# Maximum zone-centre phonon frequency without LO shift, elastic constant C13, elastic constant C33 and elastic constant C44 for a set of crystals of space group P-3m1

The table below lists the maximum zone-centre phonon frequency without LO shift, elastic constant C13, elastic constant C33 and elastic constant C44 of 10 crystals of space group P-3m1, all calculated with PET-OMat-S in UPET.

| crystal | max. phonon at Γ, no LO shift (cm⁻¹) | C13 (GPa) | C33 (GPa) | C44 (GPa) |
|---|---|---|---|---|
| Ti5TaSi2C4 | 666.4 | 117 | 371 | 141.9 |
| Hf4BS2N | 597.2 | 93 | 312 | 125.1 |
| Mn3Zn2Co6Sb | 266.1 | 80 | 326 | 70.3 |
| ZnNiSn2 | 222.2 | 48 | 138 | 32.5 |
| Ge3C | 834.1 | 46 | 181 | 41.1 |
| Ni5Te8 | 218.2 | 41 | 71 | 27.3 |
| SrCaCu2Sb2 | 184.8 | 27 | 57 | 28.3 |
| SrSi2Sn2 | 286.4 | 20 | 65 | 31.9 |
| Rb3BrCl2 | 106.3 | 13 | 17 | 12.2 |
| NaLiIn2Te2 | 202.7 | 5 | 60 | 10.9 |

The maximum zone-centre phonon frequency without LO shift ranges from 106.3 cm⁻¹ for Rb3BrCl2 to 834.1 cm⁻¹ for Ge3C. Crystals with a higher maximum zone-centre phonon frequency without LO shift tend to have a higher elastic constant C44 as well, although the trend is not without exceptions. Ge3C and Hf4BS2N show that the rule can fail. The maximum zone-centre phonon frequency without LO shift is higher for Ge3C (834.1 cm⁻¹) than for Hf4BS2N (597.2 cm⁻¹), whereas the elastic constant C44 is lower for Ge3C (41.1 GPa) than for Hf4BS2N (125.1 GPa).